Crystals of space group P3m1: computed longitudinal speed of sound, Young's modulus and elastic constant C12

In the following table, 13 crystals of space group P3m1 are compared by their longitudinal speed of sound, Young's modulus and elastic constant C12, each value calculated with SevenNet-l3i5 in SevenNet 0.13.0.

| crystal | longitudinal speed of sound (km/s) | Young's modulus (GPa) | C12 (GPa) |
|---|---|---|---|
| Al3CuAg | 4.61 | 46.31 | 80.80 |
| MgSnAs2 | 3.85 | 38.74 | 38.75 |
| GaInP2 | 4.95 | 86.95 | 34.18 |
| Ta2VCN2 | 6.38 | 358.75 | 233.01 |
| AlBBiAs | 3.85 | 68.73 | 27.67 |
| ScGaN2 | 6.96 | 135.42 | 119.10 |
| HfTi4NbN6 | 7.65 | 316.28 | 189.61 |
| In3Sb2As | 3.32 | 37.92 | 31.18 |
| CoCuRhIr | 4.52 | 151.06 | 192.25 |
| AlInSbP | 4.36 | 62.62 | 30.48 |
| VWCN | 6.87 | 414.67 | 251.64 |
| ZnHgSe2 | 3.25 | 42.64 | 38.20 |
| Nb5MoC3N3 | 7.23 | 284.17 | 204.77 |

In most cases, a crystal with a higher Young's modulus also has a higher longitudinal speed of sound. Ta2VCN2 and ScGaN2 run against this tendency: the Young's modulus of Ta2VCN2 is higher (358.75 GPa against 135.42 GPa), yet its longitudinal speed of sound is lower (6.38 km/s against 6.96 km/s). Likewise, AlBBiAs has a higher Young's modulus than Al3CuAg (68.73 GPa versus 46.31 GPa), while its longitudinal speed of sound is lower, with 3.85 km/s for AlBBiAs against 4.61 km/s for Al3CuAg. VWCN has the highest Young's modulus in the table, 414.67 GPa, and In3Sb2As the lowest Young's modulus, 37.92 GPa. A mean Young's modulus of 352.53 GPa is found for the 3 crystals that contain carbon, compared with 98.67 GPa for the others.